## Crystals that contain cadmium: minimum direct gaps

Listed below are 8 crystals that contain cadmium with their minimum direct gaps, as computed with PBEsol in VASP. The structures used here had been relaxed previously with a separate method, r2SCAN. Values of the mean atomic mass were not calculated but follow from the composition stated in the formula.

| crystal | mean atomic mass (u) | minimum direct gap (eV) |
|---|---|---|
| Cd4Te3Se (Cm) | 114 | 0.4 |
| Cd3Se2S (I-4m2) | 88 | 0.6 |
| BaCd2P2 (P-3m1) | 85 | 0.7 |
| Mg2Cd2Te2SeS (Pmm2) | 80 | 1.0 |
| Mg3Zn2Cd3Te8 (Pm) | 98 | 1.0 |
| Mg3Zn2Cd3Se8 (Pm) | 73 | 1.1 |
| MgCdSe2 (R3m) | 74 | 1.2 |
| Mg3Zn2Cd3S8 (Pm) | 50 | 1.8 |

Where the mean atomic mass is higher, the minimum direct gap is mostly smaller. Contrary to this tendency, the minimum direct gap of Mg3Zn2Cd3Te8 (1.0 eV) is larger than that of BaCd2P2 (0.7 eV), even though the mean atomic mass of Mg3Zn2Cd3Te8 (98 u) is higher than that of BaCd2P2 (85 u). The 5 crystals in the table that contain magnesium differ in mean minimum direct gap from the others: 1.2 eV compared with 0.6 eV.